The maximum shift of a host atom, outward shift of the neighbours and maximum gap near the Fermi level of zinc vacancies

Using VASP with LDA, the maximum shift of a host atom, outward shift of the neighbours and maximum gap near the Fermi level were calculated for 11 zinc vacancies, and the results are gathered in the table.

| crystal | crystal structure | defect | max. shift of a host atom (Å) | mean outward shift of neighbours (Å) | max. gap near the Fermi level (eV) |
|---|---|---|---|---|---|
| Mg3ZnO4 | R-3m | Zn vacancy, cell of 31 atoms | 0.10 | 0.08 | 3.92 |
| Zn2Al3GaO8 | Cm | Zn vacancy (site 2 of 2), cell of 27 atoms | 0.12 | 0.09 | 2.75 |
| ZnSiP2 | I-42d | Zn vacancy, cell of 31 atoms | 0.16 | −0.15 | 1.16 |
| Zn2BeS3 | P3m1 | Zn vacancy (site 1 of 2), cell of 23 atoms | 0.16 | −0.13 | 2.78 |
| MgZnSn2O6 | R3 | Zn vacancy, cell of 39 atoms | 0.17 | 0.12 | 2.28 |
| MgZn2S3 | P3m1 | Zn vacancy (site 1 of 2), +1% biaxial strain in the (0001) plane, cell of 23 atoms | 0.17 | −0.03 | 2.25 |
| MgZn2O3 | Cm | Zn vacancy (site 2 of 4), cell of 23 atoms | 0.17 | 0.14 | 1.69 |
| Mg3Zn5O8 | Amm2 | Zn vacancy (site 1 of 3), cell of 31 atoms | 0.19 | 0.17 | 1.66 |
| MgZnO2 | P-4m2 | Zn vacancy, cell of 31 atoms | 0.24 | 0.24 | 2.23 |
| ZnCdSeS | P3m1 | Zn vacancy, −1.5% biaxial strain in the (0001) plane, cell of 35 atoms | 0.31 | −0.09 | 0.82 |
| Mg2Zn3CdS6 | P3m1 | Zn vacancy (site 3 of 3), cell of 35 atoms | 0.38 | −0.07 | 1.82 |

Knowing the outward shift of the neighbours of a crystal here tells us little about its maximum shift of a host atom.